**Results for films that contain copper: work function and density of states near the Fermi level**

This table collects work function and density of states near the Fermi level for 12 films that contain copper, all obtained from LDA calculations in Quantum ESPRESSO. Structural relaxation was done separately, with PBEsol, prior to these calculations.

```json
[
  {"crystal": "CuTe(110)", "crystal structure": "rock salt", "film": "3.8 Å", "work function (eV)": 5.24, "DOS within 0.2 eV of the Fermi level (states/eV per atom)": 1.1},
  {"crystal": "Cu2Pt(001)", "crystal structure": "I4/mmm", "film": "9.8 Å", "work function (eV)": 4.79, "DOS within 0.2 eV of the Fermi level (states/eV per atom)": 0.4},
  {"crystal": "CuAu(100)", "crystal structure": "Pmmn", "film": "7.0 Å", "work function (eV)": 5.16, "DOS within 0.2 eV of the Fermi level (states/eV per atom)": 0.3},
  {"crystal": "Al3NiCu(11-20)", "crystal structure": "P3m1", "film": "4.1 Å", "work function (eV)": 4.84, "DOS within 0.2 eV of the Fermi level (states/eV per atom)": 0.5},
  {"crystal": "Al2CuAg(110)", "crystal structure": "P4mm", "film": "7.9 Å", "work function (eV)": 4.59, "DOS within 0.2 eV of the Fermi level (states/eV per atom)": 0.4},
  {"crystal": "Al4CuRh(100)", "crystal structure": "I422", "film": "12.0 Å", "work function (eV)": 4.43, "DOS within 0.2 eV of the Fermi level (states/eV per atom)": 0.4},
  {"crystal": "Mg3Al4Tl2Cu3(001)", "crystal structure": "–", "film": "11 Å, Tl at the surface", "work function (eV)": 4.35, "DOS within 0.2 eV of the Fermi level (states/eV per atom)": 0.5},
  {"crystal": "CuAu2Pd3(11-20)", "crystal structure": "–", "film": "8 Å, Cu at the surface", "work function (eV)": 5.13, "DOS within 0.2 eV of the Fermi level (states/eV per atom)": 0.9},
  {"crystal": "CuRu4(10-10)", "crystal structure": "–", "film": "12 Å, Cu at the surface", "work function (eV)": 5.33, "DOS within 0.2 eV of the Fermi level (states/eV per atom)": 1.0},
  {"crystal": "TiCu(001)", "crystal structure": "P4/nmm", "film": "5.8 Å", "work function (eV)": 4.33, "DOS within 0.2 eV of the Fermi level (states/eV per atom)": 2.3},
  {"crystal": "NiCu(11-20)", "crystal structure": "–", "film": "7 Å, Cu at the surface", "work function (eV)": 4.84, "DOS within 0.2 eV of the Fermi level (states/eV per atom)": 1.1},
  {"crystal": "Cu3Au2(0001)", "crystal structure": "–", "film": "10 Å, Au at the surface", "work function (eV)": 5.30, "DOS within 0.2 eV of the Fermi level (states/eV per atom)": 0.3}
]
```

The density of states near the Fermi level does not follow the work function in any clear way here. With a work function of 4.35 eV for Mg3Al4Tl2Cu3(001) and 4.33 eV for TiCu(001), the two are almost equal in work function. Their density of states near the Fermi level, at 0.5 states/eV per atom and 2.3 states/eV per atom, is not.